Each row is one of 6 crystals of space group I-4, with its calculated lattice parameter c and mean nearest-neighbour distance. The method was PBEsol+U, and the program was VASP.

```
crystal	c (Å)	mean nearest-neighbour distance (Å)
AlGaCu2S4	10.440	2.272
MgZnSiGeP4	10.598	2.312
AlGaCu2Se4	11.026	2.400
MnAlCdAgO4	8.768	1.934
Zn2SiGeP4	10.551	2.286
AlGaCu2Te4	11.943	2.574
```

Every crystal holds the same rank in lattice parameter c as in mean nearest-neighbour distance.